Point defects in crystals that contain copper, calculated defect formation energy and density of states near the Fermi level

Listed here are 15 point defects in crystals that contain copper with their defect formation energy and density of states near the Fermi level. I obtained every value from PBEsol calculations run in VASP.

```
crystal	crystal structure	defect	defect formation energy (eV)	DOS within 0.4 eV of the Fermi level (states/eV per atom)
ZrCuSiAs	P4/nmm	As interstitial, cell of 33 atoms	3.6	0.32
ZrCuSiP	P4/nmm	P interstitial, cell of 33 atoms	3.3	0.32
Al2Cu	antifluorite	C interstitial, cell of 25 atoms	2.9	0.30
NaCu4S4	P-3m1	S-on-Cu antisite (3-fold site), cell of 36 atoms	1.9	0.24
Al4CuPt	I422	Al vacancy, cell of 23 atoms	1.6	0.38
Al3Cu2Ir	Cmmm	Al vacancy (8-fold site), cell of 23 atoms	1.5	0.25
YAl8Cu4	I4/mmm	Al vacancy (10-fold site), cell of 25 atoms	0.7	0.27
KCu4S3	P4/mmm	H interstitial, cell of 33 atoms	0.5	0.40
AlCu	C2/m	Cu vacancy (site 2 of 3), cell of 29 atoms	0.5	0.21
Al3CuPt	P3m1	Cu-on-Al antisite (next to 6 Al, 3 Cu and 2 Pt), cell of 30 atoms	0.5	0.21
Al9CuAgIr	P4mm	Al vacancy (next to 8 Al and 4 Ir), cell of 23 atoms	0.3	0.32
AlNiCu	P3m1	Cu-on-Ni antisite, cell of 27 atoms	0.3	0.54
Ni4CuAgSn2	R-3m	Ni-on-Cu antisite, cell of 32 atoms	0.1	0.56
Cu2AuSn3	P6_3/mmc	Au-on-Cu antisite, cell of 36 atoms	-0.2	0.32
Al2CuSiN4	P-6m2	Al-on-Cu antisite, cell of 32 atoms	-4.0	0.11
```

I see no clear relation between density of states near the Fermi level and defect formation energy in this table. The density of states near the Fermi level ranges from 0.11 states/eV per atom for the Al-on-Cu antisite in Al2CuSiN4 to 0.56 states/eV per atom for the Ni-on-Cu antisite in Ni4CuAgSn2.